Table of minimum direct gaps, crystals of space group P4/mmm

The table holds calculated minimum direct gaps of 9 crystals of space group P4/mmm. Method: HSE06. Program: VASP. Before these calculations, the structures had been relaxed with r2SCAN. No calculation is needed for the mean atomic mass. The formula gives it.

| crystal | mean atomic mass (u) | minimum direct gap (eV) |
|---|---|---|
| LuInN2 | 79.45 | 0.8 |
| CaMg2PN | 26.73 | 0.9 |
| Ti3SnPb2O9 | 54.71 | 2.4 |
| SrMgS2 | 44.01 | 2.5 |
| LuSc2BiO6 | 56.99 | 2.9 |
| Ba3Ti2SnO9 | 51.36 | 3.3 |
| KLaTi2O6 | 36.97 | 3.5 |
| KLaZr2O6 | 45.64 | 4.8 |
| KLaHf2O6 | 63.10 | 5.2 |

KLaHf2O6 has the largest minimum direct gap in the table, 5.2 eV. The smallest minimum direct gap belongs to LuInN2, with 0.8 eV. Here the mean atomic mass says little about the minimum direct gap. No clear trend is seen.

The series KLaTi2O6 3.5 eV, KLaZr2O6 4.8 eV, KLaHf2O6 5.2 eV replaces one element by the next one down its group. The minimum direct gap increases at each step. 3 crystals contain potassium. Their mean minimum direct gap is 4.5 eV. For the others it is 2.1 eV.